For 7 point defects in crystals that contain silicon, we calculated the maximum gap near the Fermi level, defect formation energy and outward shift of the neighbours. The calculations used r2SCAN and were carried out in VASP 6.6.1.

| crystal | crystal structure | defect | max. gap near the Fermi level (eV) | defect formation energy (eV) | mean outward shift of neighbours (Å) |
|---|---|---|---|---|---|
| SiGeO4 | P-42_1m | O vacancy (next to 2 Ge and 1 Si), cell of 23 atoms | 3.426 | 5.2 | -0.17 |
| Si5SnC6 | P31m | C-on-Si antisite (site 2 of 2), cell of 36 atoms | 2.564 | 3.6 | -0.20 |
| Si5GeN8 | I-4 | Si vacancy (site 2 of 2), cell of 27 atoms | 2.446 | 10.2 | 0.18 |
| Zr3Si3N8 | R3 | N vacancy (next to 3 Si), cell of 27 atoms | 1.246 | 5.1 | 0.06 |
| SiGe4 | C2/m | Ge-on-Si antisite, cell of 30 atoms | 0.629 | 0.0 | 0.04 |
| Si7Sn | Amm2 | Si-on-Sn antisite, cell of 32 atoms | 0.587 | -0.8 | -0.17 |
| Mg8SiGe3 | Pm-3m | Si-on-Ge antisite, cell of 24 atoms | 0.344 | 0.4 | 0.00 |

Crystals with a larger maximum gap near the Fermi level tend to have a higher defect formation energy as well. Compare the O vacancy in SiGeO4 with the Si vacancy in Si5GeN8. The maximum gap near the Fermi level is 3.426 eV for the O vacancy in SiGeO4 and 2.446 eV for the Si vacancy in Si5GeN8. The defect formation energy is 5.2 eV for the O vacancy in SiGeO4 and 10.2 eV for the Si vacancy in Si5GeN8. So the O vacancy in SiGeO4 has the larger maximum gap near the Fermi level but the lower defect formation energy. The Si vacancy in Si5GeN8 has the highest defect formation energy in the table. The lowest belongs to the Si-on-Sn antisite in Si7Sn. All defects here are neutral. Their energies assume that atoms are exchanged with the pure elements.